Computed volume per atom and band gap for a set of crystals of space group R3

The table below lists the volume per atom and band gap of 10 crystals of space group R3, calculated with PBE in GPAW.

```
crystal       volume per atom (Å³)  band gap (eV)
Y3AlO6                      12.860           4.62
ScAl2GaO6                    9.823           4.39
Y2AlInO6                    12.612           3.48
ZnCdSiGeO6                  10.622           2.21
ScAlGa2S6                   19.207           1.38
Si3Sn                       23.784           0.32
Cu6Hg3As4S12                21.259           0.27
Mn2CoSnO6                   10.796           0.00
Co3PdSi4                    11.796           0.00
CoNi3Ge4                    13.015           0.00
```

Within this set, the volume per atom offers no reliable guide to the band gap. The mean volume per atom is 11.343 Å³ for the 5 entries that contain oxygen and 17.812 Å³ for all other entries. Of all entries, Si3Sn has the largest volume per atom and ScAl2GaO6 the smallest volume per atom, at 23.784 Å³ and 9.823 Å³ respectively. With volume per atom values of 12.860 Å³ and 13.015 Å³, Y3AlO6 and CoNi3Ge4 are almost indistinguishable in this respect, whereas their band gap values, 4.62 eV and 0.00 eV, are clearly distinct.

These calculations do not indicate whether each crystal can be produced. Some of the crystals considered exist only on paper.